Crystals of three elements and their formation energy and Poisson's ratio

The following table gives formation energy and Poisson's ratio for 6 crystals of three elements. Each value is a calculated one. The method is r2SCAN, and the program is VASP 6.6.1.

```json
[
  {"crystal": "Y3AlP4 (Pm-3m)", "formation energy (eV/atom)": -1.354, "Poisson's ratio": 0.23},
  {"crystal": "TaW2N3 (R32)", "formation energy (eV/atom)": -0.564, "Poisson's ratio": 0.28},
  {"crystal": "Ga2SbAs (P-4m2)", "formation energy (eV/atom)": -0.308, "Poisson's ratio": 0.23},
  {"crystal": "PtSnS4 (P2/m)", "formation energy (eV/atom)": -0.244, "Poisson's ratio": 0.34},
  {"crystal": "CoSiGe (P4/mmm)", "formation energy (eV/atom)": -0.211, "Poisson's ratio": 0.33},
  {"crystal": "CdPbP2 (I-42d)", "formation energy (eV/atom)": 0.017, "Poisson's ratio": 0.30}
]
```

The lowest formation energy belongs to Y3AlP4 (-1.354 eV/atom). The highest belongs to CdPbP2 (0.017 eV/atom). The formation energy and the Poisson's ratio tend to rise together. A higher formation energy usually goes with a higher Poisson's ratio. An exception is CdPbP2. Its formation energy of 0.017 eV/atom is higher than the -0.244 eV/atom of PtSnS4. Its Poisson's ratio of 0.30 is lower than the 0.34 of PtSnS4.